Films with (100) faces: density of states near the Fermi level and work function

Scope: 8 films with (100) faces. Quantities: density of states near the Fermi level and work function. All were calculated with r2SCAN+rVV10 in VASP 6.6.1. Before these calculations, the structures were relaxed with r2SCAN.

| crystal | crystal structure | film | DOS within 0.2 eV of the Fermi level (states/eV per atom) | work function (eV) |
|---|---|---|---|---|
| HfNiGe2(100) | Pmn2_1 | 3.9 Å | 0.354 | 5.011 |
| TlAuSe2(100) | I-4m2 | 9.2 Å | 0.370 | 4.754 |
| Cu3Sn(100) | Pmmn | 8.5 Å | 0.315 | 4.735 |
| LaPd2Sb2(100) | P4/nmm | 4.6 Å | 0.517 | 4.372 |
| Nb2Mo3(100) | C2/m | 13.0 Å | 0.712 | 4.104 |
| LaPd2Ge2(100) | I4/mmm | 8.7 Å | 0.581 | 4.083 |
| TiAl(100) | P4/nmm | 5.6 Å | 0.712 | 3.635 |
| HfSi(100) | Pnma | 3.4 Å | 0.811 | 3.090 |

The trend is negative. Crystals whose work function is larger usually show a lower density of states near the Fermi level. HfNiGe2(100) and Cu3Sn(100) go against this. HfNiGe2(100) has the larger work function (5.011 eV against 4.735 eV), yet its density of states near the Fermi level is higher: 0.354 states/eV per atom against 0.315 states/eV per atom. The density of states near the Fermi level of HfSi(100) is the highest in the set (0.811 states/eV per atom). The density of states near the Fermi level of Cu3Sn(100) is the lowest (0.315 states/eV per atom).